Below are 10 crystals that contain europium. Their maximum zone-centre phonon frequency without LO shift, Debye temperature, formation energy and elastic constant C33 were calculated using SevenNet-l3i5 as implemented in SevenNet.

| crystal | max. phonon at Γ, no LO shift (cm⁻¹) | elastic Debye temperature (K) | formation energy (eV/atom) | C33 (GPa) |
|---|---|---|---|---|
| NaEuCd2 (P4/mmm) | 115.2 | 130 | -0.19 | 23 |
| NaEuTl2 (P4/mmm) | 119.6 | 112 | -0.27 | 34 |
| Eu2TeS (P4/mmm) | 122.3 | 207 | -1.82 | 94 |
| NaEuZn2 (P4/mmm) | 131.1 | 161 | -0.06 | 28 |
| Eu3Te2S (P-3m1) | 167.5 | 188 | -1.81 | 50 |
| EuAl9CoPd (P-6m2) | 448.5 | 305 | -0.44 | 102 |
| EuAl9PdRh (P-6m2) | 452.1 | 277 | -0.50 | 74 |
| EuAl9NiPd (P-6m2) | 461.9 | 304 | -0.42 | 99 |
| Eu2Sc2As2C (P-6m2) | 479.4 | 227 | -0.66 | 136 |
| EuAgO2 (R-3m) | 506.5 | 234 | -1.78 | 202 |

At the top end, EuAgO2 reaches an elastic constant C33 of 202 GPa, and at the bottom end NaEuCd2 has 23 GPa. In most cases a crystal with a higher elastic constant C33 also has a higher maximum zone-centre phonon frequency without LO shift. Compare Eu2TeS and Eu3Te2S: 94 GPa against 50 GPa for the elastic constant C33, but 122.3 cm⁻¹ against 167.5 cm⁻¹ for the maximum zone-centre phonon frequency without LO shift, so the maximum zone-centre phonon frequency without LO shift of Eu2TeS is lower despite its higher elastic constant C33.